Densities of states near the Fermi level of crystals of three elements

For 17 crystals of three elements, the densities of states near the Fermi level were calculated with PBE, using VASP, and the results are collected in the following table. The geometries entering these calculations come from an earlier relaxation with PBEsol. Of the quantities listed, only the mean atomic mass is obtained from the formula rather than from the calculations.

| crystal | structure | mean atomic mass (u) | DOS within 0.2 eV of the Fermi level (states/eV per atom) |
|---|---|---|---|
| CdSiBi2 | P3m1 | 139.61 | 0.46 |
| Fe3CoAu2 | P3m1 | 103.40 | 1.24 |
| CaLaCd2 | Heusler | 100.95 | 0.71 |
| Hf5CO4 | R-3m | 96.85 | 0.37 |
| CdCuAg | Imma | 94.61 | 0.34 |
| NbMo2Se4 | C2/m | 85.81 | 0.56 |
| Ru3Mo3P2 | Pm | 81.63 | 0.73 |
| RuBiO3 | R3c | 71.61 | 0.62 |
| Zr3Hf2N5 | I4/mmm | 70.07 | 0.32 |
| Al3Ga3Cd2 | P-4m2 | 64.37 | 0.37 |
| TiTa2Si6 | C222 | 64.25 | 0.24 |
| BiFeO3 | cubic perovskite | 62.56 | 0.55 |
| RuOsB4 | Pmm2 | 55.76 | 0.21 |
| ZrMoN2 | Pmm2 | 53.80 | 0.11 |
| BaNb3O6 | R3m | 51.20 | 0.34 |
| MgAl2Cu | Cmcm | 35.45 | 0.27 |
| Ga2BC2 | I4/mmm | 34.86 | 0.15 |

Of the crystals listed, Fe3CoAu2 has the highest density of states near the Fermi level, 1.24 states/eV per atom, and ZrMoN2 the lowest, 0.11 states/eV per atom. As the density of states near the Fermi level increases, the mean atomic mass mostly increases too. An exception is Ru3Mo3P2. Its density of states near the Fermi level of 0.73 states/eV per atom exceeds the 0.46 states/eV per atom of CdSiBi2, but its mean atomic mass, 81.63 u, is lower than that of CdSiBi2, 139.61 u.